# Calculated Debye temperature and Poisson's ratio of crystals that contain hafnium

Here we list 12 crystals that contain hafnium together with their Debye temperature and Poisson's ratio. The values are results of r2SCAN calculations that we run in the unnamed plane-wave code.

```
crystal,structure,elastic Debye temperature (K),Poisson's ratio
HfSiGeSnO8,Cmm2,654,0.277
HfNbC2,P4/mmm,652,0.196
Mg4HfSiO8,F-43m,598,0.299
Hf2CN,P4/mmm,562,0.195
HfWN2,P-6m2,558,0.228
HfC,rock salt,554,0.187
Hf3Ta5N8,Amm2,543,0.248
ZrHf3O8,P2/m,511,0.295
La4ZrHf3O14,R-3m,484,0.273
Hf3TaSiGe,Aem2,379,0.214
Y2HfGeO7,Cm,374,0.340
HfZn3AlGa2,C2/m,344,0.248
```

We find no clear link between Debye temperature and Poisson's ratio in these data. For the 5 crystals that contain oxygen, the mean Poisson's ratio is 0.297. For all others it is 0.217.